# Worked example: the net spin moment per atom, density of states near the Fermi level, Fermi velocity and degree of spin polarisation near the Fermi level of crystals that contain iron

In this example we consider 6 crystals that contain iron. For each of them the net spin moment per atom, density of states near the Fermi level, Fermi velocity and degree of spin polarisation near the Fermi level were calculated at the PBEsol level using GPAW 26.7.0, and the results are collected in the following table. The crystal structures used here had previously been relaxed with LDA.

| crystal | structure | net moment per atom (μB) | DOS within 0.2 eV of the Fermi level (states/eV per atom) | mean Fermi velocity (×10⁵ m/s) | degree of spin polarisation (%) |
|---|---|---|---|---|---|
| LiFeS2 | P-3m1 | 0.243 | 0.85 | 1.35 | 89.4 |
| TiFeCoRe | P4mm | 0.569 | 1.24 | 1.89 | 27.9 |
| MnFe2Si | Heusler | 0.752 | 0.98 | 1.34 | 97.4 |
| MnFe | CsCl type | 1.470 | 1.07 | 3.21 | 55.0 |
| FeO | rock salt | 1.973 | 0.70 | 3.26 | 62.1 |
| Fe3Rh | R-3m | 2.065 | 0.91 | 3.66 | 1.1 |

The degree of spin polarisation near the Fermi level ranges from 1.1 % for Fe3Rh to 97.4 % for MnFe2Si. There is a general tendency for the Fermi velocity to be lower where the degree of spin polarisation near the Fermi level is higher. The trend does not hold for FeO and TiFeCoRe. Although the degree of spin polarisation near the Fermi level of FeO is higher (62.1 % compared with 27.9 %), its Fermi velocity of 3.26 ×10⁵ m/s is higher than the 1.89 ×10⁵ m/s of TiFeCoRe.